## Values of Young's modulus and Debye temperature for a set of crystals of three elements

Below are the Young's modulus and Debye temperature of 7 crystals of three elements, all calculated with MACE-MPA-0 in MACE 0.3.16.

| crystal | structure | Young's modulus (GPa) | elastic Debye temperature (K) |
|---|---|---|---|
| LuBiO3 | P3m1 | 61 | 202 |
| AgIrGe2 | Pmn2_1 | 102 | 243 |
| AlGaSe3 | Cc | 51 | 245 |
| Na5In3O4 | Cmmm | 69 | 332 |
| Hf3GeO8 | P2/m | 255 | 495 |
| Ru8Si7Ge | Cm | 283 | 514 |
| Sc7ZrN8 | Fm-3m | 394 | 870 |

Of all the crystals here, Sc7ZrN8 has the highest Young's modulus (394 GPa) and AlGaSe3 the lowest (51 GPa). There is a tendency for a higher Debye temperature to come with a higher Young's modulus. AlGaSe3 doesn't follow this. Its Debye temperature is higher than that of LuBiO3 (245 K against 202 K), yet its Young's modulus, 51 GPa, is lower than the 61 GPa of LuBiO3.